Results on maximum gap near the Fermi level and maximum atomic spin moment for point defects in crystals that contain tantalum

For 7 point defects in crystals that contain tantalum, maximum gap near the Fermi level and maximum atomic spin moment were calculated with SIESTA at the PW91 level, and the results are collected below. These results rest on structures relaxed earlier with PBEsol.

```
crystal,crystal structure,defect,max. gap near the Fermi level (eV),max. spin moment of an atom (μB)
Mg2TaMoO6,R3,"Mo vacancy, cell of 39 atoms",1.774,1.52
TaNbO5,Pmc2_1,"Ta vacancy, cell of 27 atoms",1.724,1.39
Li2TaNbO6,R3,"Ta vacancy, cell of 39 atoms",2.523,0.92
LaYTa2O8,C2,"Mo-doped, cell of 48 atoms",2.512,0.73
K3Ta2NbB2O12,Amm2,"O vacancy (site 4 of 7), cell of 39 atoms",2.474,0.62
YTaO4,P2/c,"Y-on-Ta antisite, cell of 24 atoms",3.586,0.47
Li2TaSbO6,R3,"Li vacancy (site 1 of 2), cell of 39 atoms",2.942,0.06
```

- Looking across the table, maximum atomic spin moment tends to fall as maximum gap near the Fermi level rises, although the trend is not strict.
- The trend does not hold for the Ta vacancy in Li2TaNbO6 and the O vacancy in K3Ta2NbB2O12. Although the Ta vacancy in Li2TaNbO6 has the larger maximum gap near the Fermi level (2.523 eV against 2.474 eV), its maximum atomic spin moment is larger: 0.92 μB against 0.62 μB.
- Ranked by maximum gap near the Fermi level, the Y-on-Ta antisite in YTaO4 stands at the top with 3.586 eV and the Ta vacancy in TaNbO5 at the bottom with 1.724 eV.